### Computed mean nearest-neighbour distance, formation energy and density for crystals of space group Amm2

The table lists the calculated mean nearest-neighbour distance, formation energy and density of 9 crystals of space group Amm2, obtained at the PBEsol level with VASP 6.6.1. Unlike the other columns, the mean atomic mass required no calculation beyond the formula.

| crystal | mean nearest-neighbour distance (Å) | mean atomic mass (u) | formation energy (eV/atom) | density (g/cm³) |
|---|---|---|---|---|
| HgPb3Te3Se | 2.900 | 160 | -0.299 | 8.4 |
| Zr3Cu2Au2Pb2 | 2.636 | 134 | -0.219 | 11.7 |
| Sr3Ca3Au2Hg2 | 3.167 | 118 | -0.570 | 6.4 |
| ZrHf3Se8 | 2.650 | 105 | -1.051 | 7.6 |
| InBi3Se2O4 | 2.429 | 96 | -1.042 | 9.0 |
| Ta2Ru3MoSi3 | 2.485 | 94 | -0.584 | 11.0 |
| Ga12CoIr3 | 2.409 | 92 | -0.344 | 9.1 |
| Ba2HfTiO6 | 2.125 | 60 | -3.352 | 7.2 |
| Ti2S3O | 2.166 | 35 | -1.680 | 3.6 |

No crystal in the table exceeded the formation energy of Zr3Cu2Au2Pb2, which came to -0.219 eV/atom, and none fell below the -3.352 eV/atom of Ba2HfTiO6. Crystals with a higher mean atomic mass mostly had a higher formation energy as well. The tendency did not hold for ZrHf3Se8 and Ga12CoIr3. Although ZrHf3Se8 had the higher mean atomic mass, 105 u against 92 u, its formation energy was lower (-1.051 eV/atom against -0.344 eV/atom). The 3 crystals that contain oxygen had a mean formation energy of -2.025 eV/atom, the rest one of -0.511 eV/atom. Calculations of this kind did not show whether all of these crystals could actually be made, and some of them existed only on paper.